Crystals of space group P3m1 that contain tellurium: elastic constant C44 and formation energy

This table covers 15 crystals of space group P3m1 that contain tellurium. Its columns give the elastic constant C44 and formation energy, computed with PET-OMAD-S using UPET.

```
crystal        C44 (GPa)  formation energy (eV/atom)
InBiTe              4.70                     -0.0872
MgHg3Te2S2         12.54                     -0.4125
MgCd5Te3Se3        10.97                     -0.5317
ZnBeCd4Te4Se2      14.58                     -0.3819
MgCdTe2            10.31                     -0.6005
Be5CdTe3S3         27.72                     -0.5367
MgCd3Te2S2         13.42                     -0.6468
MgZn2CdTe4         13.84                     -0.4822
MgCd2Te3            9.97                     -0.5275
CaMgTe2             3.37                     -1.0611
MgCd3TeSe3         11.58                     -0.6323
MgHgTe2             8.90                     -0.4700
Mg3Te2Se            9.75                     -0.9368
MgZn3Te2S2         19.96                     -0.7131
Cd3TeSeS           12.01                     -0.4943
```

In the table, Be5CdTe3S3 has the highest elastic constant C44. That value is 27.72 GPa. At the other end sits CaMgTe2, with 3.37 GPa. For these crystals, the elastic constant C44 and the formation energy show no clear link. Take this series: MgZn3Te2S2 19.96 GPa, MgCd3Te2S2 13.42 GPa, MgHg3Te2S2 12.54 GPa. One element steps down its group. With each step the elastic constant C44 decreases. 5 of the crystals contain sulfur. Their average elastic constant C44 comes to 17.13 GPa. The other crystals average 9.80 GPa.